**Calculated density and mean nearest-neighbour distance for crystals of space group P3m1**

Listed below are 12 crystals of space group P3m1 together with their density and mean nearest-neighbour distance. The values come from GFN1-xTB calculations performed in tblite 0.8.0. Unlike the other columns, the mean atomic mass is obtained from the formula rather than from the calculations.

| crystal | mean atomic mass (u) | density (g/cm³) | mean nearest-neighbour distance (Å) |
|---|---|---|---|
| TaSi7C8 | 30 | 4.237 | 1.939 |
| W3MoSe6S2 | 99 | 8.872 | 2.498 |
| Si2Ge3Sn7 | 92 | 5.247 | 2.594 |
| Ge5Sn3 | 90 | 5.468 | 2.530 |
| TiSi3C4 | 23 | 3.303 | 1.922 |
| Si8GeSn2C5 | 37 | 4.195 | 2.051 |
| AlIn3As3N | 76 | 5.572 | 2.360 |
| AlGaInAs3 | 73 | 5.050 | 2.476 |
| Si7Sn | 39 | 2.842 | 2.431 |
| Ga4As3P | 67 | 4.695 | 2.475 |
| B8PN7 | 13 | 3.364 | 1.603 |
| ZrW3Se4S4 | 91 | 7.937 | 2.492 |

The densities and mean atomic masses broadly follow each other: where the density is higher, the mean atomic mass is mostly higher too. A case that does not fit is the comparison of TaSi7C8 (density 4.237 g/cm³, mean atomic mass 30 u) with Si7Sn (density 2.842 g/cm³, mean atomic mass 39 u), where the higher density is accompanied by a lower mean atomic mass. Although the atoms of Si7Sn are heavier, Si7Sn is the less dense of the two because they take up more room, with a volume per atom of 23.028 Å³ against 11.601 Å³ for TaSi7C8. Density is the mean atomic mass divided by the volume per atom, so the larger volume accounts for the difference. The 5 crystals that contain silicon have a mean density of 3.965 g/cm³, compared with 5.851 g/cm³ for the others. Of all entries, W3MoSe6S2 shows the highest density (8.872 g/cm³). At the other end stands Si7Sn, with 2.842 g/cm³.